SevenNet-0 calculations in SevenNet supply the mean nearest-neighbour distances for the 19 crystals that contain nickel of this table. Unlike the other columns, the mean atomic mass follows directly from the formula.

| crystal | mean atomic mass (u) | mean nearest-neighbour distance (Å) |
|---|---|---|
| NiMo (P4/mmm) | 77.32 | 2.5784 |
| Al5NiCu4 (C2/m) | 44.78 | 2.4395 |
| CoNi2PdSi2Ge2 (Pm) | 60.52 | 2.3401 |
| Co2NiRuSi8 (R3m) | 41.86 | 2.3284 |
| MnNi (CsCl type) | 56.82 | 2.5253 |
| AlNi (C2/m) | 42.84 | 2.4036 |
| Ni2Ru3 (P4/mmm) | 84.12 | 2.5969 |
| Fe2Co3Ni (Cm) | 57.86 | 2.3916 |
| TiNi2Sb (P6_3/mmc) | 71.75 | 2.5145 |
| TaNi3 (I4/mmm) | 89.26 | 2.5603 |
| AlNi6Cu (P4/mmm) | 55.34 | 2.4977 |
| FeNi3 (I4/mmm) | 57.98 | 2.4966 |
| NiCu (C2) | 61.12 | 2.4885 |
| InNi2 (P6_3/mmc) | 77.40 | 2.5316 |
| AlNi4As3 (P-6m2) | 60.81 | 2.4096 |
| La2InNi2 (P4/mbm) | 102.01 | 2.8152 |
| Ni2RhMo (P3m1) | 79.06 | 2.5692 |
| Na2AlNiF7 (Imma) | 24.06 | 1.9535 |
| FeCoNi2 (Pmm2) | 58.04 | 2.4567 |

La2InNi2 has the largest mean nearest-neighbour distance in the table (2.8152 Å). The smallest belongs to Na2AlNiF7 (1.9535 Å). The mean atomic mass and the mean nearest-neighbour distance mostly rise together across the table. CoNi2PdSi2Ge2 runs against this: its mean atomic mass is higher than that of AlNi6Cu (60.52 u against 55.34 u), yet its mean nearest-neighbour distance is smaller (2.3401 Å against 2.4977 Å). Likewise, AlNi4As3 does not follow the tendency relative to MnNi. Its mean atomic mass is higher (60.81 u against 56.82 u), and its mean nearest-neighbour distance is nevertheless smaller (2.4096 Å against 2.5253 Å).